# Results for films with (11-20) faces, mean nearest-neighbour distance, surface energy and band gap

Calculated here with PBEsol in VASP 6.6.1: mean nearest-neighbour distance, surface energy and band gap of 12 films with (11-20) faces, one row per crystal.

```
crystal             crystal structure   film  mean nearest-neighbour distance (Å)  surface energy (J/m²)  band gap (eV)
TiVCN(11-20)                      R3m  4.4 Å                                 1.99                   3.22            0.0
Zr2Hf2CN3(11-20)                P-3m1  4.7 Å                                 2.11                   3.03            0.0
TaWN2(11-20)                    P-6m2  8.7 Å                                 2.11                   2.42            0.0
ScGaN2(11-20)                    R-3m  9.3 Å                                 2.03                   2.26            1.2
ScInN2(11-20)                    P3m1  5.3 Å                                 2.05                   1.59            0.9
MgO2(11-20)                      R-3m  4.8 Å                                 1.65                   1.58            2.0
Ag(11-20)                         hcp  7.2 Å                                 2.77                   1.17            0.0
AlGaSbAs(11-20)                   R3m  8.4 Å                                 2.50                   0.57            0.8
GaInBP3(11-20)                   P3m1  5.6 Å                                 2.17                   0.56            0.0
Mg2Zn3Se2S3(11-20)                R3m  5.9 Å                                 2.34                   0.49            2.6
ZnCuSe2(11-20)                    R3m  3.9 Å                                 2.30                   0.43            0.0
Cd2HgS3(11-20)                   P3m1  4.1 Å                                 2.45                   0.30            1.8
```

Of all entries, TiVCN(11-20) comes out with the highest surface energy (3.22 J/m²) and Cd2HgS3(11-20) with the lowest surface energy (0.30 J/m²). Crystals with a larger mean nearest-neighbour distance tend to have a lower surface energy, though not in every case. An exception is Zr2Hf2CN3(11-20) against MgO2(11-20). Its mean nearest-neighbour distance is larger (2.11 Å against 1.65 Å), yet its surface energy is higher (3.03 J/m² against 1.58 J/m²). Those that contain nitrogen, 5 in number, average a surface energy of 2.50 J/m². For the other crystals the mean is 0.73 J/m².